# Survey of birefringence and effective electron mass in crystals that contain lutetium

Listed below are 7 crystals that contain lutetium with their birefringence and effective electron mass. All values were computed with PBEsol using VASP 6.6.1. Calculations of this kind do not show whether all of these crystals can be made. Some exist only on paper.

| crystal | birefringence, extraordinary less ordinary index | electron mass (mₑ) |
|---|---|---|
| LuAl3N4 (P3m1) | -0.07 | 0.31 |
| LuYO3 (R3c) | -0.05 | 0.43 |
| LaLuO3 (P3m1) | -0.04 | 1.07 |
| Lu2O3 (R-3c) | -0.05 | 0.38 |
| LuAl2InO6 (R3) | -0.06 | 0.36 |
| Lu2MgHfO6 (R3) | -0.06 | 0.42 |
| LuScAl2O6 (P-6m2) | -0.06 | 0.31 |

The 3 crystals that contain aluminium have a mean effective electron mass of 0.33 mₑ, against 0.57 mₑ for the others. The effective electron mass and the birefringence broadly increase together across the table. An exception is Lu2MgHfO6. With a larger effective electron mass than Lu2O3 (0.42 mₑ and 0.38 mₑ), it has the lower birefringence (-0.06 and -0.05).